**The outward shift of the neighbours, maximum shift of a host atom and defect formation energy of point defects in crystals that contain germanium**

Listed below are 9 point defects in crystals that contain germanium together with their outward shift of the neighbours, maximum shift of a host atom and defect formation energy, as calculated with MACE-MPA-0 using MACE.

```
crystal	crystal structure	defect	mean outward shift of neighbours (Å)	max. shift of a host atom (Å)	defect formation energy (eV)
SiGe5	R3	Si-on-Ge antisite (site 5 of 6), cell of 24 atoms	-0.050	0.06	0.1
Ge2Sb2Te5	Cm	Sb-on-Ge antisite (site 1 of 2), cell of 36 atoms	0.058	0.11	0.0
Mg2TiGeO6	R3	Mg-on-Ge antisite, cell of 40 atoms	0.127	0.16	1.0
PdGe	Pnma	Ge-on-Pd antisite, cell of 32 atoms	0.045	0.21	1.0
SiGeSn2O8	Immm	Si-on-Sn antisite, cell of 24 atoms	-0.164	0.22	-1.9
Si5Ge	I-4m2	Ge vacancy, cell of 29 atoms	-0.311	0.32	2.5
GeSb2Te4	–	Te vacancy (next to 6 Sb), sheet, cell of 27 atoms	-0.115	0.32	1.3
Ta10Si3Ge3	Fmm2	Ta vacancy (next to 2 Ge, 3 Si and 6 Ta), cell of 31 atoms	-0.037	0.36	2.7
Ge5SnN8	F-43m	Ge-on-N antisite (next to 3 Ge and 1 Sn), cell of 28 atoms	0.266	0.67	5.7
```

The largest maximum shift of a host atom in the table belongs to the Ge-on-N antisite in Ge5SnN8 (0.67 Å), the smallest to the Si-on-Ge antisite in SiGe5 (0.06 Å). In general, a higher defect formation energy goes with a larger maximum shift of a host atom, although the trend is not strict. One counterexample is the Si-on-Ge antisite in SiGe5, whose defect formation energy of 0.1 eV is higher than that of the Si-on-Sn antisite in SiGeSn2O8 (−1.9 eV). Its maximum shift of a host atom of 0.06 Å is nevertheless smaller than the 0.22 Å found for the Si-on-Sn antisite in SiGeSn2O8.

The defects are neutral, and their energies refer to atoms exchanged with the pure elements.